We use UPET with PET-OMat-S to calculate the Poisson's ratio, transverse speed of sound and volume per atom of 17 crystals that contain zirconium. The table shows the results.

| crystal | structure | Poisson's ratio | transverse speed of sound (km/s) | volume per atom (Å³) |
|---|---|---|---|---|
| ZrHf2MoN4 | P3m1 | 0.29 | 3.37 | 11.772 |
| ZrTi2Nb2N5 | Cm | 0.29 | 4.32 | 10.746 |
| ZrVCo4Si4 | C2/m | 0.30 | 3.62 | 13.029 |
| Zr3Hf | Pmmm | 0.34 | 1.95 | 23.024 |
| Zr3V2MoSi3 | Amm2 | 0.28 | 3.62 | 16.639 |
| ZrHf6TiN8 | Fm-3m | 0.27 | 3.39 | 11.479 |
| ZrNbCu2 | Amm2 | 0.44 | 1.42 | 16.308 |
| Zr3CN | R3c | 0.27 | 3.81 | 14.981 |
| ZrHf2V | Imm2 | 0.39 | 1.48 | 20.557 |
| ZrMnO3 | R3c | 0.32 | 3.56 | 12.545 |
| Zr4Ni7Ge6 | Im-3m | 0.33 | 2.74 | 14.704 |
| ZrHfTi2N4 | P2/m | 0.26 | 4.19 | 10.811 |
| ZrMnOsW | I-4m2 | 0.36 | 2.18 | 15.642 |
| ZrTaW2Si8 | C222 | 0.23 | 3.79 | 14.574 |
| ZrIrMo2Si4 | Pm | 0.32 | 2.99 | 14.997 |
| Li4ZrTi3 | I4mm | 0.26 | 2.43 | 19.397 |
| Zr2Hf2VN5 | R-3m | 0.26 | 3.75 | 11.356 |

Crystals with a higher transverse speed of sound tend to have a lower Poisson's ratio. Compared with Li4ZrTi3, ZrVCo4Si4 goes against the trend. It has a higher transverse speed of sound, 3.62 km/s instead of 2.43 km/s, and still its Poisson's ratio of 0.30 is higher than the 0.26 of Li4ZrTi3. The same happens with ZrTi2Nb2N5 and Zr2Hf2VN5. ZrTi2Nb2N5 has the higher transverse speed of sound, at 4.32 km/s compared with 3.75 km/s for Zr2Hf2VN5, but its Poisson's ratio is higher, at 0.29 against 0.26. The highest Poisson's ratio we find is that of ZrNbCu2, 0.44, and the lowest Poisson's ratio is that of ZrTaW2Si8, 0.23. If we split the table, the 6 crystals that contain nitrogen reach a mean Poisson's ratio of 0.27, and the rest reach 0.32.